# How crystals of space group P3m1 that contain arsenic compare in elastic constant C12, estimated Vickers hardness and formation energy

For 8 crystals of space group P3m1 that contain arsenic, the elastic constant C12, estimated Vickers hardness and formation energy were calculated with SevenNet-l3i5 in SevenNet, and the table gathers the results.

| crystal | C12 (GPa) | estimated Vickers hardness (GPa) | formation energy (eV/atom) |
|---|---|---|---|
| Ga2SbAs | 29 | 3 | −0.20 |
| Ga3SbAs2 | 37 | 4 | −0.26 |
| In3SbAs2 | 32 | 3 | −0.18 |
| AlGa4InAs6 | 37 | 4 | −0.33 |
| In3Sb2As | 31 | 2 | −0.14 |
| Ga6As5P | 42 | 5 | −0.36 |
| Al2Ga4As3P3 | 47 | 5 | −0.43 |
| Ga2InAs2N | 56 | 2 | 0.00 |

Sorting the table by formation energy reveals a broad trend: crystals with a higher formation energy mostly have a lower estimated Vickers hardness. Across the table, formation energies run from −0.43 eV/atom for Al2Ga4As3P3 to 0.00 eV/atom for Ga2InAs2N.